We calculate the outward shift of the neighbours, maximum shift of a host atom and defect formation energy of 12 point defects in crystals that contain aluminium with PET-OMat-S+D3(BJ), using UPET 0.3.1, and collect the results in the table below.

| crystal | crystal structure | defect | mean outward shift of neighbours (Å) | max. shift of a host atom (Å) | defect formation energy (eV) |
|---|---|---|---|---|---|
| GaAlN2 | Pmc2_1 | Al vacancy, cell of 31 atoms | 0.18 | 0.21 | 9.79 |
| Al5GaN6 | P3m1 | Al vacancy (site 1 of 5), cell of 47 atoms | 0.19 | 0.20 | 9.01 |
| AlGaIn2N4 | P3m1 | Al vacancy, cell of 31 atoms | 0.23 | 0.34 | 8.31 |
| ZnAl2O4 | spinel | Zn-on-Al antisite, cell of 28 atoms | 0.11 | 0.13 | 6.00 |
| Al4AsP3 | Cm | P vacancy (site 3 of 3), cell of 31 atoms | -0.18 | 0.39 | 3.84 |
| TaNbAl2N4O2 | P1 | N vacancy (site 4 of 4), cell of 29 atoms | -0.13 | 0.25 | 3.72 |
| Al3Ga2AsP4 | R3m | Ga vacancy (next to 3 As and 1 P), cell of 29 atoms | -0.31 | 0.34 | 3.32 |
| AlIn3SbP3 | Amm2 | Al vacancy, cell of 31 atoms | -0.39 | 0.50 | 2.92 |
| AlIn4As3P2 | R3m | Al-on-P antisite (next to 1 Al and 3 In), cell of 30 atoms | 0.11 | 0.17 | 2.91 |
| Al3In2As5 | R3m | In vacancy (site 2 of 2), cell of 29 atoms | -0.44 | 0.49 | 2.84 |
| Al2SbAs | P-4m2 | Sb vacancy, cell of 31 atoms | -0.46 | 0.67 | 2.48 |
| Al2Ga3InN6 | Cm | N vacancy (next to 1 Al, 1 Ga and 2 In), cell of 35 atoms | -0.08 | 0.24 | 1.79 |

In most cases a higher defect formation energy comes with a larger outward shift of the neighbours. A case that does not fit is the comparison of the Al vacancy in AlIn3SbP3 (defect formation energy 2.92 eV, outward shift of the neighbours -0.39 Å) with the N vacancy in Al2Ga3InN6 (defect formation energy 1.79 eV, outward shift of the neighbours -0.08 Å), where the higher defect formation energy is accompanied by a smaller outward shift of the neighbours. The Al vacancy in AlIn3SbP3 and the Al-on-P antisite in AlIn4As3P2 have nearly the same defect formation energy (2.92 eV and 2.91 eV), but clearly different values of the outward shift of the neighbours (-0.39 Å and 0.11 Å).